### Calculated band gap and mean nearest-neighbour distance for sheets that contain chlorine

Each row of the table is one of 14 sheets that contain chlorine, and the columns give the band gap and mean nearest-neighbour distance. All values come from calculations with PBE+D3(BJ), run in VASP.

```
crystal                       form  band gap (eV)  mean nearest-neighbour distance (Å)
Ca2FeClO3                 2 layers           0.00                                2.181
BiClO                     3 layers           2.67                                2.574
Re3Se4Cl                  2 layers           1.08                                2.483
VCl3                      2 layers           0.00                                2.369
TiClO                 single layer           0.00                                2.133
Cd2HgCl6                  2 layers           2.74                                2.662
HfTi3N4Cl4            single layer           0.82                                2.160
Sc5Cl8                single layer           0.00                                2.544
ZrPCl                     3 layers           0.71                                2.578
GaTeCl                single layer           2.30                                2.346
YInCl2      turned 180°, Cl over Y           0.00                                2.748
LiBiCl4               single layer           2.92                                2.638
BeCl2                     4 layers           5.85                                2.249
ScCuAsCl                  3 layers           0.00                                2.461
```

The mean nearest-neighbour distance does not follow the band gap in any clear way here.